# Calculated lattice parameter a and minimum direct gap of crystals of space group Pnma that contain bromine

Using r2SCAN in the unnamed code, I worked out the lattice parameter a and minimum direct gap for 7 crystals of space group Pnma that contain bromine, and these calculated values make up the table below.

| crystal | a (Å) | minimum direct gap (eV) |
|---|---|---|
| CsBaBr3 | 8.6600 | 5.0 |
| CsGeBr3 | 9.7238 | 3.0 |
| BaBr2 | 8.3227 | 4.8 |
| BiBrO | 7.3997 | 3.3 |
| CsPbBr3 | 9.8512 | 3.4 |
| CsSrBr3 | 9.8744 | 5.1 |
| CsSnBr3 | 9.6516 | 3.0 |

I could not find a clear connection between the lattice parameter a and the minimum direct gap in these results. CsSrBr3 comes out with the largest lattice parameter a in the table, 9.8744 Å, whilst BiBrO has the smallest lattice parameter a, 7.3997 Å.